### Ionisation energy and band gap for films with (11-20) faces

Calculations with r2SCAN in the unnamed code supplied the ionisation energy and band gap shown here for 8 films with (11-20) faces. Geometries come from an earlier relaxation with PBEsol.

| crystal | crystal structure | film | ionisation energy (eV) | band gap (eV) |
|---|---|---|---|---|
| Mg2Zn3S5(11-20) | R3m | 5.8 Å | 6.34 | 3.4 |
| In2SbAs(11-20) | R3m | 4.5 Å | 5.14 | 1.6 |
| GaIn2Sb3(11-20) | P3m1 | 4.5 Å | 5.01 | 1.3 |
| YScInN3(11-20) | P3m1 | 6.6 Å | 3.88 | 1.2 |
| Ge2Sn(11-20) | P3m1 | 8.5 Å, H-capped | 4.61 | 1.0 |
| In4As2PN(11-20) | R3m | 8.1 Å | 5.33 | 0.9 |
| GaIn3N4(11-20) | R3m | 5.2 Å | 5.25 | 0.7 |
| SiGe2Pb(11-20) | P3m1 | 8.3 Å | 4.80 | 0.4 |

Mg2Zn3S5(11-20) has the highest ionisation energy in the table, at 6.34 eV, and YScInN3(11-20) the lowest, at 3.88 eV. In this set, knowing the band gap of a crystal says little about its ionisation energy.